The table below lists the elastic constant C11, bulk modulus, Young's modulus and minimum direct gap of 16 crystals that contain selenium, as calculated with r2SCAN+D3(BJ) in the unnamed code.

```
crystal    structure  C11 (GPa)  bulk modulus (GPa)  Young's modulus (GPa)  minimum direct gap (eV)
Zn3CdSe4       P-43m      84.05               63.90                     66                    1.635
WMoSe2S2       P-6m2     220.29               56.87                     99                    0.654
InAgSe2        I-42d      64.51               53.68                     35                    0.412
CdSe        wurtzite      73.79               53.67                     40                    1.143
WSe2        P6_3/mmc     204.32               53.49                     95                    1.613
WTeSe          P-6m2     172.21               47.54                     88                    0.617
WMoTe2Se2      P-6m2     164.41               46.89                     85                    0.387
GeSnSe2S2       P3m1     128.05               36.05                     54                    0.952
InSbTeSe2        R3m      80.35               34.70                     42                    0.580
SnSeS           P3m1     122.09               33.72                     52                    1.790
Ga4Se3S         P3m1     107.75               32.47                     50                    1.587
Ga4TeSeS2       P3m1     103.61               31.49                     50                    0.852
Ga2TeSe          R3m      90.00               27.99                     45                    0.918
In4TeSeS2       P3m1      70.59               26.94                     39                    0.616
In2TeSe          R3m      62.53               23.97                     35                    0.588
SeCO             R3m      10.51                6.79                     10                    4.498
```

At the extremes of the table are WMoSe2S2, whose Young's modulus of 99 GPa is the highest Young's modulus listed, and SeCO, whose Young's modulus of 10 GPa is the lowest Young's modulus. In general, the Young's modulus increases with the elastic constant C11, although the correspondence is not strict. Ga4Se3S departs from this trend. Its elastic constant C11 is higher than that of Zn3CdSe4 (107.75 GPa against 84.05 GPa), yet its Young's modulus is lower (50 GPa against 66 GPa). A mean Young's modulus of 92 GPa is found for the 4 crystals that contain tungsten, as against 43 GPa for the rest of the table.